The table below lists the ionisation energy, electron affinity and minimum direct gap of 6 films that contain silicon, all calculated with LDA in ABINIT 10.8.3.

| crystal | crystal structure | film | ionisation energy (eV) | electron affinity (eV) | minimum direct gap (eV) |
|---|---|---|---|---|---|
| SiC(10-10) | P6_3mc | 8.0 Å, H-capped | 5.2 | 2.48 | 2.695 |
| Si3H(111) | – | 9 Å, H-capped, H at the surface | 5.0 | 3.99 | 1.667 |
| Si3Br(111) | – | 9 Å, H-capped, Br at the surface | 5.5 | 4.76 | 1.336 |
| Si3Cl(111) | – | 9 Å, H-capped, Cl at the surface | 5.9 | 5.06 | 1.374 |
| Si2GeN4(010) | P2_1/m | 4.4 Å | 6.2 | 5.50 | 0.736 |
| Si3F(111) | – | 9 Å, H-capped, F at the surface | 6.6 | 5.90 | 1.202 |

Moving to entries with a larger minimum direct gap, one usually finds that the electron affinity is smaller. One deviation concerns Si3Cl(111) and Si3Br(111), where the minimum direct gap is larger for Si3Cl(111) (1.374 eV, compared with 1.336 eV for Si3Br(111)) but the electron affinity of Si3Cl(111) (5.06 eV) is larger than that of Si3Br(111) (4.76 eV). Across the table, the minimum direct gap ranges from 0.736 eV for Si2GeN4(010) to 2.695 eV for SiC(10-10).